**Comparison of minimum direct gaps across crystals of space group Pnma that contain oxygen**

For 12 crystals of space group Pnma that contain oxygen, we calculated the minimum direct gaps with PBE in GPAW, and the results are collected below. The crystal structures were relaxed beforehand with PBEsol. The mean atomic mass was worked out from the formula of each crystal, not from the calculations.

```
crystal,mean atomic mass (u),minimum direct gap (eV)
ZnSnO3,46.4,1.250
SnTeO4,51.7,1.601
V2PbO6,45.0,2.041
SnSeO4,43.6,2.807
TiO2,26.6,3.379
Al2O3,20.4,3.695
GaHO2,25.7,3.760
SnSO4,35.8,4.048
ScAlO3,24.0,4.853
YHO2,30.5,5.076
Al2SiO5,20.3,5.387
YAlO3,32.8,5.777
```

YAlO3 has the largest minimum direct gap in the table, at 5.777 eV, while ZnSnO3 has the smallest minimum direct gap, at 1.250 eV. Broadly speaking, crystals whose mean atomic mass is higher mostly have a smaller minimum direct gap. This does not hold for YAlO3 and Al2O3. The mean atomic mass of YAlO3 is higher (32.8 u against 20.4 u), but its minimum direct gap of 5.777 eV is larger than the 3.695 eV of Al2O3. Of the crystals in the table, 4 contain aluminium. Their mean minimum direct gap is 4.928 eV, while that of the others is 2.995 eV. The series SnSO4 4.048 eV, SnSeO4 2.807 eV, SnTeO4 1.601 eV changes a single element down a group, and the minimum direct gap falls with each step.